### Values of elastic constant C44 and mean nearest-neighbour distance in crystals of space group I-4

For 7 crystals of space group I-4, the elastic constant C44 and mean nearest-neighbour distance were calculated with MACE-MPA-0 in MACE 0.3.16 and are given below. The mean atomic mass follows directly from the composition and is not a calculated quantity.

```json
[
  {"crystal": "SiSnSe4", "mean atomic mass (u)": 77.11, "C44 (GPa)": 13.7, "mean nearest-neighbour distance (Å)": 2.346},
  {"crystal": "AlGa4Sb5", "mean atomic mass (u)": 91.47, "C44 (GPa)": 35.6, "mean nearest-neighbour distance (Å)": 2.682},
  {"crystal": "Be2GeSnAs4", "mean atomic mass (u)": 63.63, "C44 (GPa)": 44.8, "mean nearest-neighbour distance (Å)": 2.344},
  {"crystal": "AlGa4As5", "mean atomic mass (u)": 68.05, "C44 (GPa)": 46.9, "mean nearest-neighbour distance (Å)": 2.479},
  {"crystal": "AlGa4P5", "mean atomic mass (u)": 46.07, "C44 (GPa)": 53.1, "mean nearest-neighbour distance (Å)": 2.383},
  {"crystal": "HfSi5N8", "mean atomic mass (u)": 30.78, "C44 (GPa)": 115.0, "mean nearest-neighbour distance (Å)": 1.764},
  {"crystal": "AlGa4N5", "mean atomic mass (u)": 37.59, "C44 (GPa)": 151.0, "mean nearest-neighbour distance (Å)": 1.934}
]
```

The elastic constant C44 ranges from 13.7 GPa for SiSnSe4 to 151.0 GPa for AlGa4N5. A higher mean atomic mass mostly goes with a lower elastic constant C44. AlGa4Sb5 has a higher mean atomic mass than SiSnSe4, 91.47 u against 77.11 u, but a higher elastic constant C44, 35.6 GPa against 13.7 GPa. This runs against the trend.